# Table of volume per atom, transverse speed of sound and Poisson's ratio: crystals that contain antimony

For 6 crystals that contain antimony, UPET calculations at the PET-OMat-S level give the volume per atom, transverse speed of sound and Poisson's ratio shown below.

| crystal | volume per atom (Å³) | transverse speed of sound (km/s) | Poisson's ratio |
|---|---|---|---|
| In4SbAs3 (Amm2) | 31.370 | 2.044 | 0.2854 |
| Ga2In4Sb3As3 (Pmn2_1) | 30.827 | 2.118 | 0.2710 |
| Al2InSb2As (P3m1) | 29.963 | 2.399 | 0.2706 |
| Ga6Sb3AsP2 (P31m) | 25.860 | 2.523 | 0.2550 |
| Li6Sb2Se5S (P1) | 23.002 | 2.151 | 0.1952 |
| ZrTi3Co4Sb4 (P-43m) | 17.541 | 3.140 | 0.2637 |

The highest Poisson's ratio belongs to In4SbAs3 (0.2854), the lowest to Li6Sb2Se5S (0.1952). As volume per atom rises, Poisson's ratio mostly rises too.

Compare Ga6Sb3AsP2 with ZrTi3Co4Sb4. With 25.860 Å³, Ga6Sb3AsP2 has the larger volume per atom (against 17.541 Å³), yet its Poisson's ratio of 0.2550 is lower than the 0.2637 of ZrTi3Co4Sb4. Averaged over the 3 crystals that contain indium, the Poisson's ratio is 0.2757. Over the remaining crystals it is 0.2380.

Whether each of these crystals can be made is not shown by such calculations, and some are known only on paper.